The entries in the table are the mean nearest-neighbour distance and density of states near the Fermi level of 11 crystals of space group P4mm, computed with PBEsol in VASP 6.6.1.

| crystal | mean nearest-neighbour distance (Å) | DOS within 0.2 eV of the Fermi level (states/eV per atom) |
|---|---|---|
| TiNbPb2O6 | 2.14 | 0.26 |
| HgSn2Pb2Te5 | 3.06 | 0.31 |
| VWSi2Ge2 | 2.58 | 0.34 |
| HfTi3CN3 | 2.10 | 0.35 |
| Mg2ZnCuS4 | 2.46 | 0.36 |
| ScNbGe2Te2 | 2.80 | 0.36 |
| Al2CuIr | 2.51 | 0.43 |
| Zn2Ni2BiAs | 2.56 | 0.44 |
| AlCoCuW | 2.46 | 0.56 |
| Ti2Ta2Al5Ni | 2.71 | 0.60 |
| Fe4SbAs | 2.45 | 0.95 |

The highest density of states near the Fermi level in the table belongs to Fe4SbAs (0.95 states/eV per atom), the lowest to TiNbPb2O6 (0.26 states/eV per atom). If the crystals are sorted by density of states near the Fermi level, their mean nearest-neighbour distance shows no clear pattern.

We should keep in mind that such calculations do not show whether every one of these crystals can be made. Some are known only on paper.